# A table of minimum optical phonon frequency, volume per atom and density for crystals that contain cadmium

Each row is one of 9 crystals that contain cadmium, with its minimum optical phonon frequency, volume per atom and density as calculated with CHGNet 0.3.0+D3(BJ) in the chgnet package.

| crystal | min. optical phonon at Γ (cm⁻¹) | volume per atom (Å³) | density (g/cm³) |
|---|---|---|---|
| Cd2TeSe (P-4m2) | 17.73 | 31.60 | 5.668 |
| ZnCdTe2 (P3m1) | 16.01 | 31.15 | 5.771 |
| CdHgS2 (P-4m2) | 33.43 | 25.62 | 6.110 |
| ZnCdSe2 (P3m1) | 32.62 | 25.46 | 5.473 |
| CdS (wurtzite) | 63.33 | 25.30 | 4.740 |
| ZnCdSeS (P3m1) | 54.38 | 23.89 | 5.018 |
| CdSnO2 (P4mm) | 85.83 | 15.82 | 6.905 |
| Cd2SnO4 (Pbam) | 60.02 | 12.96 | 7.457 |
| Mg2CdN2 (P-3m1) | 111.68 | 12.47 | 5.033 |

On the whole, volume per atom and minimum optical phonon frequency pull in opposite directions, in the sense that crystals whose volume per atom is larger mostly have a lower minimum optical phonon frequency. One exception is Cd2TeSe against ZnCdTe2: Cd2TeSe has the larger volume per atom (31.60 Å³ against 31.15 Å³), yet its minimum optical phonon frequency is higher, 17.73 cm⁻¹ against 16.01 cm⁻¹. Here's one grouping: 3 crystals that contain zinc, with a mean minimum optical phonon frequency of 34.34 cm⁻¹, and the others, with a mean of 62.00 cm⁻¹. Nothing in the table has a minimum optical phonon frequency above that of Mg2CdN2, 111.68 cm⁻¹, or below that of ZnCdTe2, 16.01 cm⁻¹.